Computed surface energy, ionisation energy, band gap and electron affinity for films that contain calcium

The table below gives the surface energy, ionisation energy, band gap and electron affinity for 19 films that contain calcium, all of them calculated with PBEsol in VASP 6.6.1.

| crystal | crystal structure | film | surface energy (J/m²) | ionisation energy (eV) | band gap (eV) | electron affinity (eV) |
|---|---|---|---|---|---|---|
| CaBrCl(110) | P2/m | 3.5 Å | 0.3 | 6.4 | 4.1 | 2.286 |
| BaCaF4(11-20) | R-3m | 8.3 Å | 0.4 | 6.5 | 5.6 | 0.830 |
| CaF2(111) | fluorite | 9.4 Å | 0.4 | 8.1 | 6.8 | 1.326 |
| KCaCO3F(11-20) | P-6m2 | 5.1 Å | 0.4 | 5.7 | 4.1 | 1.632 |
| CaZrS3(010) | Pnma | 3.7 Å | 0.5 | 6.2 | 2.1 | 4.076 |
| CaMoO4(101) | I4_1/a | 4.7 Å | 0.5 | 7.3 | 4.4 | 2.918 |
| CaPbTe2(11-20) | R-3m | 6.8 Å | 0.6 | 4.2 | 0.4 | 3.747 |
| BaCa2As2(100) | Cmc2_1 | 4.6 Å | 0.6 | 3.2 | 0.8 | 2.388 |
| CaYAsS(110) | P4/mmm | 5.7 Å | 0.6 | 4.2 | 0.7 | 3.481 |
| CaCdF4(11-20) | R-3m | 5.7 Å | 0.6 | 6.7 | 3.8 | 2.901 |
| CaO(001) | rock salt | 11.9 Å | 0.7 | 4.1 | 3.0 | 1.061 |
| CaAlAs(11-20) | P3m1 | 5.9 Å | 0.7 | 3.9 | 0.3 | 3.625 |
| CaSc2ZrO6(010) | P2_1/c | 5.1 Å | 0.8 | 5.2 | 3.4 | 1.738 |
| CaIn2P2(11-20) | P6_3/mmc | 8.0 Å | 0.9 | 4.0 | 0.3 | 3.620 |
| CaZn2P2(11-20) | P-3m1 | 6.0 Å | 0.9 | 4.3 | 0.7 | 3.551 |
| CaC2(010) | C2/c | 6.1 Å | 1.0 | 4.9 | 1.7 | 3.228 |
| CaCuSb(11-20) | P6_3/mmc | 6.6 Å | 1.0 | 4.2 | 0.4 | 3.809 |
| SrCa3O4(11-20) | R-3m | 3.4 Å | 1.1 | 3.7 | 2.3 | 1.368 |
| Ca2SnO4(100) | Pbam | 8.6 Å | 1.6 | 5.6 | 1.7 | 3.893 |

I observe a general tendency for the electron affinity to be smaller in crystals whose band gap is larger, with some exceptions. This does not hold for CaMoO4(101) and SrCa3O4(11-20). Although CaMoO4(101) has the larger band gap (4.4 eV against 2.3 eV), its electron affinity (2.918 eV) is larger than that of SrCa3O4(11-20) (1.368 eV). The electron affinity ranges from 0.830 eV for BaCaF4(11-20) to 4.076 eV for CaZrS3(010). Of the crystals in the table, 4 contain fluorine. Their electron affinity averages 1.672 eV, against 2.986 eV for all others.